This table lists 9 crystals that contain manganese together with their degree of spin polarisation near the Fermi level and maximum atomic spin moment, each computed with r2SCAN+rVV10 as implemented in VASP. The geometries used here were obtained from earlier relaxations with r2SCAN.

| crystal | structure | degree of spin polarisation (%) | max. spin moment of an atom (μB) |
|---|---|---|---|
| MnCo3Ni | R3m | 59 | 3.52 |
| MnNiPdPt | P2/m | 44 | 4.03 |
| Mn5FeSn2 | Amm2 | 31 | 3.75 |
| Mn5FeSi2 | Amm2 | 35 | 3.14 |
| MnFeCo3Ni3 | P-4m2 | 47 | 3.60 |
| MnIr | Cmmm | 3 | 3.76 |
| MnFePt6 | P4/mmm | 7 | 4.08 |
| Mn5FeGe2 | Amm2 | 26 | 3.60 |
| Mn2AlCo4Ge | P4/mmm | 62 | 3.10 |

On the whole, the data show an inverse tendency, with a smaller maximum atomic spin moment mostly found alongside a higher degree of spin polarisation near the Fermi level. One exception is MnNiPdPt relative to Mn5FeGe2. The degree of spin polarisation near the Fermi level is 44 % for MnNiPdPt and 26 % for Mn5FeGe2, but the maximum atomic spin moment of MnNiPdPt, 4.03 μB, is larger than the 3.60 μB of Mn5FeGe2.